For this exercise, the effective hole mass, volume per atom and effective electron mass of 8 crystals that contain tin were calculated with r2SCAN, using VASP 6.6.1, and collected in the table below.

```
crystal           structure  hole mass (mₑ)  volume per atom (Å³)  electron mass (mₑ)
HfNiSn         half-Heusler            0.51                  18.6               0.532
Sc2SnPbO6                R3            2.73                  13.1               0.771
Sn3As4                P-43m            0.38                  28.1               0.140
SnPbSb2Cl2O4           Amm2            1.20                  18.7               0.377
BeAg2SnSe4              I-4            0.34                  24.5               0.122
Si7SnC8                  Pm            0.65                  11.0               0.345
Cs2SnPbBr2Cl4        I4/mmm            0.14                  37.2               0.191
Ba2SnPbS4              P2_1            0.62                  30.2               0.384
```

The largest volume per atom in the table belonged to Cs2SnPbBr2Cl4, at 37.2 Å³, while Si7SnC8 had the smallest volume per atom, at 11.0 Å³. On the whole, the effective hole mass was smaller where the volume per atom was larger. Comparing Ba2SnPbS4 with BeAg2SnSe4 gave a counterexample. The volume per atom of Ba2SnPbS4, 30.2 Å³, was larger than that of BeAg2SnSe4, 24.5 Å³, whereas its effective hole mass, 0.62 mₑ, was larger than the 0.34 mₑ found for BeAg2SnSe4.